The table lists the elastic constant C33 and elastic constant C12 of 14 crystals of two elements, calculated with SevenNet-l3i5 in SevenNet 0.13.0. No calculation lies behind the mean atomic mass. The formula fixes it.

```
crystal,structure,C33 (GPa),mean atomic mass (u),C12 (GPa)
IrRu5,R32,492.12,116.3,261.03
CoRh,P3m1,353.56,80.9,159.55
Co2Cu,I4/mmm,240.49,60.5,75.17
Fe4Co3,R3,436.39,57.2,210.39
Ta2C,CdI2 type,452.49,124.6,168.64
Li5Bi,R32,39.91,40.6,20.95
MoO3,P6/mmm,462.23,36.0,73.98
Ni7Au,P4/mmm,258.52,76.0,129.47
Si7Ge5,P3m1,143.34,46.6,55.45
SiO2,P3_221,87.19,20.0,-1.43
PdSi,NiAs type,227.28,67.3,155.98
CuCl,wurtzite,71.44,49.5,46.13
V2N,I4_1/amd,301.61,38.6,189.86
Bi3Sb5,R3m,43.46,154.5,29.66
```

- On the whole, sorting by elastic constant C33 also sorts by elastic constant C12, with some departures.
- Compare MoO3 with V2N: elastic constant C33 462.23 GPa against 301.61 GPa, elastic constant C12 73.98 GPa against 189.86 GPa. The elastic constant C33 of MoO3 is higher, yet its elastic constant C12 is lower.
- Of all entries, IrRu5 has the highest elastic constant C12, at 261.03 GPa, and SiO2 the lowest, at -1.43 GPa.